## Calculated outward shift of the neighbours and maximum shift of a host atom of tungsten vacancies

Below are the outward shift of the neighbours and maximum shift of a host atom of 11 tungsten vacancies. All values come from SevenNet-l3i5 calculations run in SevenNet.

```
crystal    crystal structure                                                                defect  mean outward shift of neighbours (Å)  max. shift of a host atom (Å)
WTeSe                      –                                    W vacancy, sheet, cell of 35 atoms                                -0.068                            0.1
SrWO4                 I4_1/a                                           W vacancy, cell of 23 atoms                                -0.436                            0.9
W2B                   I4/mcm                                           W vacancy, cell of 23 atoms                                -0.018                            0.1
Re2W                   P-3m1                                           W vacancy, cell of 23 atoms                                -0.048                            0.2
AlW2N               P6_3/mmc                                           W vacancy, cell of 31 atoms                                 0.094                            0.2
WO3                   P4/nmm                                           W vacancy, cell of 31 atoms                                 0.038                            0.3
Ti4Al2WC3                R3m                                           W vacancy, cell of 39 atoms                                 0.030                            0.1
WTe2                       –                                    W vacancy, sheet, cell of 35 atoms                                 0.009                            0.3
TaW2                    Fmmm  W vacancy, −1.2% biaxial strain in the (001) plane, cell of 35 atoms                                -0.018                            0.1
TaWN2                   Imm2                                           W vacancy, cell of 31 atoms                                 0.070                            0.1
TaWSe4                     –                                    W vacancy, sheet, cell of 35 atoms                                 0.049                            0.1
```

As far as this table goes, knowing the outward shift of the neighbours says little about the maximum shift of a host atom. Ranked by outward shift of the neighbours, the W vacancy in AlW2N stands at the top with 0.094 Å and the W vacancy in SrWO4 at the bottom with -0.436 Å.